**Calculated work function and density of states near the Fermi level of films with (100) faces**

The following table gathers 7 films with (100) faces. For each of them, the work function and density of states near the Fermi level were obtained by calculation with PBE in Quantum ESPRESSO. The crystal structures had been relaxed beforehand with another method, PBEsol.

```
crystal       crystal structure                    film  work function (eV)  DOS within 0.2 eV of the Fermi level (states/eV per atom)
ZrTaN(100)                    –  8 Å, Zr at the surface                 3.8                                                      0.837
Zr2SiGe(100)             Pmn2_1                  11.5 Å                 3.5                                                      0.447
ZrTiSi2(100)             Pmn2_1                   5.6 Å                 3.9                                                      0.543
TiPtSi2(100)             Pmn2_1                   8.1 Å                 4.4                                                      0.487
InAu3(100)                 Pmmn                   9.4 Å                 4.8                                                      0.402
PdPtW(100)                 Imm2                   5.5 Å                 4.9                                                      0.529
MgAg3(100)               I4/mmm                  10.2 Å                 4.0                                                      0.389
```

For the crystals at hand, the density of states near the Fermi level does not follow the work function in any recognisable way.